Films that contain titanium: work function and density of states near the Fermi level

Here we give the work function and density of states near the Fermi level of 6 films that contain titanium. The values come from PBE calculations in VASP. The atomic positions and cells had been relaxed with PBEsol before these runs.

```
crystal          crystal structure                    film  work function (eV)  DOS within 0.2 eV of the Fermi level (states/eV per atom)
TiTaCo2Si2(100)             Pmn2_1                   5.5 Å                4.52                                                      0.908
Ti2ZnSi(110)                  Pmmm                   8.9 Å                4.49                                                      1.019
Hf2Ti9In(0001)                   –  7 Å, Hf at the surface                4.25                                                      1.677
TiNbSi2Ge2(100)                 C2                   8.5 Å                4.21                                                      0.583
TiVSi4(110)                   F222                   4.0 Å                3.96                                                      0.677
ZrTiN2(110)                 P4/mmm                   6.6 Å                2.39                                                      0.433
```

As a rule, the work function is larger where the density of states near the Fermi level is higher. The rule does not always hold. Compare Hf2Ti9In(0001) and TiTaCo2Si2(100): density of states near the Fermi level 1.677 states/eV per atom and 0.908 states/eV per atom, work function 4.25 eV and 4.52 eV. Here the crystal with the higher density of states near the Fermi level has the smaller work function, against the trend. Of all crystals here, Hf2Ti9In(0001) has the highest density of states near the Fermi level. Its value is 1.677 states/eV per atom. The lowest density of states near the Fermi level belongs to ZrTiN2(110), with 0.433 states/eV per atom.